Calculated gap between filled and empty levels and maximum atomic spin moment for point defects in crystals that contain iodine

The table lists the gap between filled and empty levels and maximum atomic spin moment of 13 point defects in crystals that contain iodine, calculated with PBE+D3(BJ) in GPAW.

| crystal | crystal structure | defect | gap between filled and empty levels (eV) | max. spin moment of an atom (μB) |
|---|---|---|---|---|
| CdHgI2Br2 | P-4m2 | Se-doped, cell of 24 atoms | 0.062 | 0.342 |
| CdHgI4 | P-4m2 | Te-doped, cell of 24 atoms | 0.172 | 0.324 |
| SbSI | Pnma | 12.5% Te | 0.027 | 0.275 |
| Sb2SeSI2 | P2_1/m | 12.5% Te | 0.030 | 0.260 |
| CdHg3I8 | P-42m | I vacancy (next to 1 Cd and 1 Hg), cell of 23 atoms | 0.237 | 0.249 |
| BiIO | P4/nmm | Sn-doped, cell of 24 atoms | 0.000 | 0.206 |
| ZrZnI6 | R3 | H interstitial, cell of 33 atoms | 0.000 | 0.202 |
| CdI2 | P6_3mc | Se-doped, cell of 24 atoms | 0.000 | 0.189 |
| BiSI | Pnma | Bi-on-S antisite, cell of 24 atoms | 0.023 | 0.115 |
| BeI2 | Ibam | 10% B | 0.357 | 0.110 |
| SnPb2I4Br2 | P3m1 | I vacancy (site 2 of 4), cell of 35 atoms | 0.207 | 0.091 |
| PbI2 | P6_3mc | I vacancy (site 3 of 4), cell of 35 atoms | 0.045 | 0.064 |
| MgPbI4 | P-3m1 | Pb vacancy, cell of 23 atoms | 0.000 | 0.004 |

The values gave no indication of a clear link between the gap between filled and empty levels and the maximum atomic spin moment.